### Band gaps in crystals that contain phosphorus

Here we collect the band gaps of 11 crystals that contain phosphorus. The values come from calculations with PBEsol+D3, run in GPAW 26.7.0. The crystal structures had been relaxed with HSE06 before these calculations. The column for mean atomic mass does not come from the calculations. It is taken from the formula.

<table>
<tr><th>crystal</th><th>band gap (eV)</th><th>mean atomic mass (u)</th></tr>
<tr><td>Mg2PN3 (Cmc2_1)</td><td>3.7</td><td>20.27</td></tr>
<tr><td>Al4InSb4P (I-4)</td><td>1.2</td><td>74.08</td></tr>
<tr><td>Al3GaP4 (Amm2)</td><td>1.5</td><td>34.32</td></tr>
<tr><td>ZnBeGeSnP4 (Ama2)</td><td>0.0</td><td>48.70</td></tr>
<tr><td>Al3InP4 (Amm2)</td><td>1.3</td><td>39.96</td></tr>
<tr><td>MgPbP2 (I-42d)</td><td>0.4</td><td>73.36</td></tr>
<tr><td>Al3Ga3Sb2As3P (Cm)</td><td>0.9</td><td>65.78</td></tr>
<tr><td>ZnBeGeSnP4 (I-4)</td><td>0.9</td><td>48.70</td></tr>
<tr><td>InB4Sb4P (I-4)</td><td>0.8</td><td>67.61</td></tr>
<tr><td>ZnBeGeSnP4 (Aem2)</td><td>0.5</td><td>48.70</td></tr>
<tr><td>Al4GaAsP4 (Cm)</td><td>1.4</td><td>37.65</td></tr>
</table>

The band gap is largest for Mg2PN3, at 3.7 eV. It is smallest for ZnBeGeSnP4 (Ama2), at 0.0 eV. The mean atomic mass and the band gap tend to move in opposite directions. A higher mean atomic mass usually goes with a smaller band gap. Al4InSb4P and ZnBeGeSnP4 (Ama2) go against this trend. Al4InSb4P has the higher mean atomic mass of the two, 74.08 u against 48.70 u. Yet its band gap is larger: 1.2 eV against 0.0 eV. A mean band gap of 0.5 eV holds for the 3 crystals that contain germanium. The other crystals have a mean band gap of 1.4 eV.